For 14 crystals of two elements, the table shows shear modulus, transverse speed of sound and Poisson's ratio. These are results of PET-OMat-S calculations run in UPET.

```
crystal	structure	shear modulus (GPa)	transverse speed of sound (km/s)	Poisson's ratio
YCu	CsCl type	34	2.356	0.292
MnPd3	Cu3Au type	49	2.173	0.343
Al3Sn	Cmmm	23	2.335	0.329
Pd3Ge	Cu3Au type	57	2.315	0.348
Fe3Sb	Cu3Au type	52	2.427	0.270
MnCo3	P4/mmm	74	2.967	0.286
NbAl5	P6_322	78	4.500	0.201
Ni3Rh5	Cmm2	109	3.144	0.286
NbTe4	P4/mcc	13	1.368	0.298
Ni8W	I4/mmm	93	2.942	0.311
ZnIr	CsCl type	84	2.348	0.319
Mg3Bi2	P-3m1	12	1.475	0.355
Co3Pd	Cu3Au type	88	3.012	0.277
Co5Ir3	Cmm2	118	2.839	0.212
```

Mg3Bi2 has the highest Poisson's ratio in the table, at 0.355, and NbAl5 the lowest, at 0.201. As a rule, though with exceptions, a crystal with a higher transverse speed of sound here has a lower Poisson's ratio. Ni3Rh5 goes against this. Its transverse speed of sound is higher than that of Co5Ir3 (3.144 km/s against 2.839 km/s), yet its Poisson's ratio is higher (0.286 against 0.212). Among the crystals, the 3 that contain cobalt average 0.258 in Poisson's ratio. The others average 0.305.